## Calculated formation energy and volume per atom of crystals that contain niobium

For 13 crystals that contain niobium, the formation energy and volume per atom were calculated with rVV10 using VASP 6.6.1. The results are collected in the following table.

```
crystal     structure  formation energy (eV/atom)  volume per atom (Å³)
NbMoTeSe3        P3m1                       -0.54                  23.5
NbTeSe          P-3m1                       -0.54                  25.5
ZrHfNb2N4        P3m1                       -1.40                  11.7
NbSnSe2S2       P-3m1                       -0.62                  23.1
NbSnTe4          P3m1                       -0.14                  31.4
Nb2SO3             Pm                       -2.08                  15.1
Hf2TaNbN4        Pmm2                       -1.43                  11.5
Nb3MoS8          Imm2                       -1.10                  19.7
NbFeTe2Se2      P-6m2                       -0.21                  24.0
TaNbBi2          Imm2                        0.52                  24.0
NbMo3S8          Imm2                       -1.01                  18.8
NbWMo2S8        P-6m2                       -0.98                  18.9
NbPtSe4          P2/m                       -0.44                  23.4
```

A higher formation energy mostly goes together with a larger volume per atom in this table. The tendency does not hold for NbFeTe2Se2 and NbTeSe: with -0.21 eV/atom the formation energy of NbFeTe2Se2 is higher than the -0.54 eV/atom of NbTeSe, while the volume per atom of NbFeTe2Se2, 24.0 Å³, is smaller than that of NbTeSe, 25.5 Å³.